# Results for crystals of space group I-4m2 that contain silicon: elastic constant C33 and elastic constant C12

Below are 13 crystals of space group I-4m2 that contain silicon with their elastic constant C33 and elastic constant C12, as calculated in SevenNet with SevenNet-0. Keep in mind that the mean atomic mass is worked out from the formula alone.

```
crystal    C33 (GPa)  mean atomic mass (u)  C12 (GPa)
Si2Ge3Sn       84.03                 65.46         42
MgCdSi         91.74                 54.93         21
ZrSi4Ge5      120.47                 56.67         54
ZrVNiSi2      251.81                 51.41        174
HfVNiSi2      256.36                 68.86        195
ZrCoNiSi2     261.56                 53.00        132
HfVCoSi2      267.75                 68.91        185
ZrNbSi2O8     385.31                 30.69         70
SiGeSn2O8     395.60                 38.84         72
Hf2SiSnO8     401.07                 52.65        120
Zr2SiGeO8     409.40                 34.26         73
Ti2SiGeO8     425.78                 27.04        163
Hf2SiGeO8     434.59                 48.81         84
```

Of all crystals in the table, Hf2SiGeO8 has the highest elastic constant C33 (434.59 GPa) and Si2Ge3Sn the lowest elastic constant C33 (84.03 GPa). There is a rough trend that the elastic constant C33 is lower where the mean atomic mass is higher. HfVCoSi2 and MgCdSi go the other way. Although the mean atomic mass of HfVCoSi2 (68.91 u) is higher than that of MgCdSi (54.93 u), the elastic constant C33 of HfVCoSi2 (267.75 GPa) is higher than that of MgCdSi (91.74 GPa). If we split the table, the 6 crystals that contain oxygen average 408.62 GPa in elastic constant C33, and the remaining ones 190.53 GPa.